## Calculated gap between filled and empty levels, change in volume per atom and distance to the site's neighbours of selenium-doped crystals that contain tellurium

Values: gap between filled and empty levels, change in volume per atom and distance to the site's neighbours of 6 selenium-doped crystals that contain tellurium, obtained from r2SCAN+D3(BJ) calculations run in the unnamed code.

| crystal | crystal structure | defect | gap between filled and empty levels (eV) | change in volume (%) | mean distance to neighbours (Å) |
|---|---|---|---|---|---|
| Mo4Te3S5 | P3m1 | Se-doped, cell of 48 atoms | 0.00 | 0.5 | 2.5474 |
| Sb2Te3 | R-3m | Se-doped, cell of 35 atoms | 0.00 | -0.1 | 3.4280 |
| Bi3Te2S | P-3m1 | Se-doped, cell of 48 atoms | 0.02 | -0.6 | 2.8881 |
| InSbTe2S | R3m | Se-doped, cell of 35 atoms | 0.50 | -0.3 | 2.7888 |
| Bi2Te3 | R-3m | Se-doped, cell of 35 atoms | 0.66 | -0.8 | 3.1584 |
| GeBiTe3 | P-31m | Se-doped, cell of 30 atoms | 0.69 | -0.9 | 2.3735 |

For the 3 crystals that contain bismuth, the gap between filled and empty levels averages 0.46 eV. For the others it averages 0.17 eV. Where the gap between filled and empty levels is larger, the change in volume per atom tends to be smaller. The trend fails for Se-doped InSbTe2S against Se-doped Bi3Te2S. With the larger gap between filled and empty levels (0.50 eV against 0.02 eV), Se-doped InSbTe2S has the larger change in volume per atom (-0.3 % against -0.6 %).